For 15 crystals of three elements, the minimum direct gaps were calculated with TPSS using Quantum ESPRESSO and are given below. Before the present calculations, all structures had been relaxed using PBEsol. The mean atomic mass listed in the table is obtained from the formula alone.

```
crystal	structure	mean atomic mass (u)	minimum direct gap (eV)
Cs3BrCl2	P-3m1	92	5.2
K3BrCl2	P-3m1	45	5.1
CsBrF6	R-3	41	4.2
LiBrF6	R-3	25	3.9
BaZrO3	cubic perovskite	55	3.6
YAlO3	P3m1	33	3.4
SrTiO3	Amm2	37	2.5
SrTiO3	R3m	37	2.5
Cs4Au6S5	P31m	125	2.5
MgCdS2	P-4m2	50	2.3
LiZnP	half-Heusler	34	1.8
RbIBr2	P4/mmm	93	1.4
CaCd2P2	P-3m1	65	1.0
SrCd2P2	P-3m1	75	0.9
CsBC7	Amm2	25	0.5
```

In the present data, the mean atomic mass and the minimum direct gap are not related in any evident way. Although the mean atomic mass is almost equal for Cs3BrCl2 (92 u) and RbIBr2 (93 u), the minimum direct gap differs markedly, being 5.2 eV and 1.4 eV respectively.

With 5.2 eV, the minimum direct gap of Cs3BrCl2 is the largest in the table. That of CsBC7, 0.5 eV, is the smallest. Averaged over the 5 crystals that contain bromine, the minimum direct gap is 4.0 eV, compared with 2.1 eV for the rest of the table.